# Table of maximum gap near the Fermi level and distance to the site's neighbours for zinc-doped crystals

The table below lists the maximum gap near the Fermi level and distance to the site's neighbours of 14 zinc-doped crystals, all calculated with r2SCAN+rVV10 in the unnamed plane-wave code.

<table>
<tr><th>crystal</th><th>crystal structure</th><th>defect</th><th>max. gap near the Fermi level (eV)</th><th>mean distance to neighbours (Å)</th></tr>
<tr><td>InAs</td><td>wurtzite</td><td>Zn-doped, cell of 48 atoms</td><td>0.24</td><td>2.4666</td></tr>
<tr><td>MgAg2SnTe4</td><td>I-42m</td><td>Zn-doped, cell of 40 atoms</td><td>0.31</td><td>2.6727</td></tr>
<tr><td>Al2Os</td><td>I4/mmm</td><td>Zn-doped, −1.6% biaxial strain in the (001) plane, cell of 48 atoms</td><td>0.46</td><td>2.7870</td></tr>
<tr><td>CdTe</td><td>P3_121</td><td>Zn-doped, cell of 24 atoms</td><td>0.66</td><td>2.6965</td></tr>
<tr><td>Sc2Ge2Te5</td><td>P-3m1</td><td>Zn-doped, cell of 36 atoms</td><td>0.74</td><td>3.2660</td></tr>
<tr><td>GeBi2Te4</td><td>R-3m</td><td>Zn-doped, cell of 28 atoms</td><td>0.96</td><td>3.2982</td></tr>
<tr><td>GeSe</td><td>Pnma</td><td>Zn-doped, cell of 32 atoms</td><td>1.15</td><td>2.3738</td></tr>
<tr><td>CuHClF</td><td>R3m</td><td>Zn-doped, −1% biaxial strain in the (0001) plane, cell of 32 atoms</td><td>1.22</td><td>2.6141</td></tr>
<tr><td>CdAg2SiS4</td><td>Pmn2_1</td><td>Zn-doped, cell of 32 atoms</td><td>1.58</td><td>2.3522</td></tr>
<tr><td>CdSiP2</td><td>I-42d</td><td>Zn-doped, cell of 32 atoms</td><td>1.59</td><td>2.3388</td></tr>
<tr><td>AlIn3P4</td><td>P-42m</td><td>Zn-doped, −2.4% biaxial strain in the (001) plane, cell of 32 atoms</td><td>1.67</td><td>2.3650</td></tr>
<tr><td>LiO</td><td>P6_3/mmc</td><td>Zn-doped, cell of 72 atoms</td><td>1.71</td><td>2.0906</td></tr>
<tr><td>LiTaO3</td><td>R3c</td><td>Zn-doped, cell of 40 atoms</td><td>2.71</td><td>2.0558</td></tr>
<tr><td>MgAl2O4</td><td>Cmcm</td><td>Zn-doped, cell of 70 atoms</td><td>5.80</td><td>2.0189</td></tr>
</table>

There is a general tendency for the distance to the site's neighbours to be smaller where the maximum gap near the Fermi level is larger. This does not hold for Zn-doped GeBi2Te4 compared with Zn-doped InAs. With a larger maximum gap near the Fermi level, 0.96 eV versus 0.24 eV, Zn-doped GeBi2Te4 nonetheless has a larger distance to the site's neighbours, 3.2982 Å versus 2.4666 Å. On average, crystals that contain oxygen (3 of them) show a maximum gap near the Fermi level of 3.41 eV, and the others one of 0.96 eV.